**Crystals that contain tellurium: density and volume per atom**

Below are density and volume per atom of 10 crystals that contain tellurium, all computed with PBE in VASP 6.6.1. Calculated with PBE, volumes are usually a little larger than measured. Densities are correspondingly a little too low.

| crystal | density (g/cm³) | volume per atom (Å³) |
|---|---|---|
| HfNbTe4 (P-3m1) | 8.9 | 24.4 |
| WTe2 (Pmn2_1) | 8.5 | 28.4 |
| Sn2TeO3 (P6/mmm) | 7.4 | 15.5 |
| SnTe5 (P4/mmm) | 7.3 | 28.8 |
| CdPdTe6 (R-3) | 6.8 | 30.1 |
| Sn2Te (Cm) | 6.3 | 32.3 |
| Cd3HgTe4 (P-43m) | 6.0 | 36.4 |
| MgB2Te4 (Immm) | 3.9 | 34.1 |
| GaSbTeSe2 (P-6m2) | 3.4 | 47.0 |
| TeS2 (Pn-3m) | 3.3 | 32.0 |

Density ranges from 3.3 g/cm³ for TeS2 to 8.9 g/cm³ for HfNbTe4. Crystals with a larger volume per atom mostly have a lower density.

Compare Cd3HgTe4 with TeS2. With 36.4 Å³, Cd3HgTe4 has the larger volume per atom (against 32.0 Å³), yet its density of 6.0 g/cm³ is higher than the 3.3 g/cm³ of TeS2. Cd3HgTe4 is denser than TeS2 despite its larger volume per atom, because its atoms are heavier on average: 131.03 u against 63.91 u. Density is the mean atomic mass divided by the volume per atom, so the heavier atoms outweigh the extra room. For Sn2Te and TeS2, volume per atom is nearly equal (32.3 Å³ against 32.0 Å³), while density differs clearly (6.3 g/cm³ against 3.3 g/cm³).